For this exercise I calculated the distance to the site's neighbours and change in volume per atom of 7 point defects in crystals that contain lead with PET-OMat-S, running UPET, and collected the results in the table below.

| crystal | crystal structure | defect | mean distance to neighbours (Å) | change in volume (%) |
|---|---|---|---|---|
| SiGe2Pb | P-4m2 | 25% Ga | 2.495 | 0.9 |
| GePbTeS | R3m | 25% As | 2.591 | -3.2 |
| PbS | rock salt | Te-doped, cell of 32 atoms | 3.140 | 2.1 |
| SnPb4S5 | I4/mmm | 12.5% Bi | 2.949 | -0.1 |
| Na6PbO5 | I4mm | 16.7% Cd | 2.231 | 6.3 |
| Sn3Pb3Se5S | P3m1 | Sb-doped, cell of 48 atoms | 2.917 | 0.8 |
| Ag2PbO2 | C2/c | 25% N | 2.195 | 0.5 |

In this table, distance to the site's neighbours and change in volume per atom are not related in any clear way. A mean distance to the site's neighbours of 2.899 Å holds for the 4 crystals that contain sulfur, and one of 2.307 Å for all others.